**Computed volume per atom and formation energy: crystals that contain silicon**

This page collects calculated volume per atom and formation energy for 16 crystals that contain silicon. The calculations were carried out in the unnamed code at the r2SCAN+D3(BJ)-ATM level. Mean atomic masses are taken from the formulas and are not results of the calculations.

| crystal | volume per atom (Å³) | mean atomic mass (u) | formation energy (eV/atom) |
|---|---|---|---|
| WSiC2 (P3m1) | 11.48 | 59 | 0.163 |
| SiGe4Sn (P3m1) | 23.99 | 73 | 0.065 |
| W2MoSiGe5 (C2) | 14.62 | 95 | 0.034 |
| WSiGe (P3_212) | 14.05 | 95 | −0.018 |
| Ti3MoSi2C6 (C2) | 12.06 | 31 | −0.066 |
| TaSiC2 (P3m1) | 12.18 | 58 | −0.109 |
| Pt8Si3Ge (P4/mmm) | 15.63 | 143 | −0.689 |
| SiGeN2O (P2_1) | 12.69 | 29 | −1.268 |
| ZnSiO3 (R3c) | 8.32 | 28 | −2.304 |
| SiGeO4 (P2_1/c) | 8.48 | 27 | −2.375 |
| HfSi2GeO8 (Pm) | 9.26 | 36 | −2.745 |
| Mg4SiSnO8 (F-43m) | 10.30 | 27 | −2.759 |
| TiSiO4 (I-4m2) | 9.96 | 23 | −3.048 |
| Sc2SiGeO7 (Cm) | 11.90 | 28 | −3.131 |
| Hf2SiGeO8 (I-4m2) | 11.15 | 49 | −3.153 |
| LuTaSi2O8 (I-4m2) | 10.75 | 45 | −3.257 |

Crystals with a larger volume per atom tend to have a higher mean atomic mass as well. This does not hold for every pair. SiGeN2O has a larger volume per atom than WSiC2 (12.69 Å³ against 11.48 Å³), but a lower mean atomic mass (29 u against 59 u). The mean volume per atom is 10.31 Å³ for the 9 crystals that contain oxygen and 14.86 Å³ for all others. For SiGe4Sn, a volume per atom of 23.99 Å³ is calculated, which is the largest in the table. The smallest volume per atom is that of ZnSiO3, 8.32 Å³.